# Table of calculated maximum zone-centre phonon frequency without LO shift, bulk modulus and entropy at 298 K: crystals of space group Immm

Listed below are 11 crystals of space group Immm together with their maximum zone-centre phonon frequency without LO shift, bulk modulus and entropy at 298 K. Each value comes from a calculation with PBEsol in VASP.

```
crystal   max. phonon at Γ, no LO shift (cm⁻¹)  bulk modulus (GPa)  entropy at 298 K (J/(K·mol of atoms))
ZrHf2C3                                 634.89              248.66                                   18.9
FeW2B2                                  663.77              363.62                                   20.6
Ca2CuO3                                 658.36              123.12                                   21.5
Sr2CuO3                                 528.66              107.72                                   24.8
Ba2CuO3                                 468.88               93.71                                   29.4
NiCu2                                   246.14              187.41                                   29.5
Mg5Se4S                                 312.12               67.69                                   32.0
Pt2Mo                                   185.96              307.96                                   35.2
NbPt2                                   200.24              275.39                                   36.4
Ca2AgPd2                                220.68               72.56                                   40.1
Ca2CdPd2                                209.78               67.56                                   40.3
```

In most cases, a higher maximum zone-centre phonon frequency without LO shift goes together with a lower entropy at 298 K. Comparing Ca2AgPd2 with Pt2Mo shows an exception. The maximum zone-centre phonon frequency without LO shift of Ca2AgPd2 is higher (220.68 cm⁻¹ against 185.96 cm⁻¹), while its entropy at 298 K is higher (40.1 J/(K·mol of atoms) against 35.2 J/(K·mol of atoms)). The mean maximum zone-centre phonon frequency without LO shift is 551.97 cm⁻¹ for the 3 crystals that contain oxygen, and 334.20 cm⁻¹ for all the others. The series Ca2CuO3 658.36 cm⁻¹, Sr2CuO3 528.66 cm⁻¹, Ba2CuO3 468.88 cm⁻¹ replaces one element by the next one down its group. The maximum zone-centre phonon frequency without LO shift decreases at every step.